### Density of states near the Fermi level, mean nearest-neighbour distance, density and formation energy of crystals that contain copper

What follows is a table of density of states near the Fermi level, mean nearest-neighbour distance, density and formation energy for 8 crystals that contain copper, computed with PBE+D3 in CP2K 2026.2.

```
crystal	structure	DOS within 0.2 eV of the Fermi level (states/eV per atom)	mean nearest-neighbour distance (Å)	density (g/cm³)	formation energy (eV/atom)
CuSn3O4	Pmm2	0.20	2.10	5.66	-0.976
AlCuTe2	Amm2	0.25	2.71	5.75	-0.066
LaGa3Cu	I-4m2	0.26	2.67	7.20	-0.555
KInCu2O4	Amm2	0.32	2.00	5.35	-0.824
CuAuSn2	Pnnm	0.33	2.70	9.82	-0.061
Cu3BiP	P-6m2	0.60	2.31	7.19	0.324
Cu3SbP	P-6m2	0.69	2.29	6.04	0.242
La2InCu2	P4/mbm	0.77	2.85	7.27	-0.304
```

Mostly, the crystals with a higher density also show a larger mean nearest-neighbour distance. Against the tendency, LaGa3Cu and AlCuTe2 stand the other way round in mean nearest-neighbour distance: LaGa3Cu has the higher density (7.20 g/cm³ vs. 5.75 g/cm³), but a mean nearest-neighbour distance of 2.67 Å, which is smaller than 2.71 Å. CuAuSn2 has the highest density here (9.82 g/cm³), and KInCu2O4 the lowest (5.35 g/cm³). Similar density doesn't guarantee similar mean nearest-neighbour distance. For CuSn3O4 and AlCuTe2, the density is 5.66 g/cm³ and 5.75 g/cm³, while the mean nearest-neighbour distance is 2.10 Å and 2.71 Å.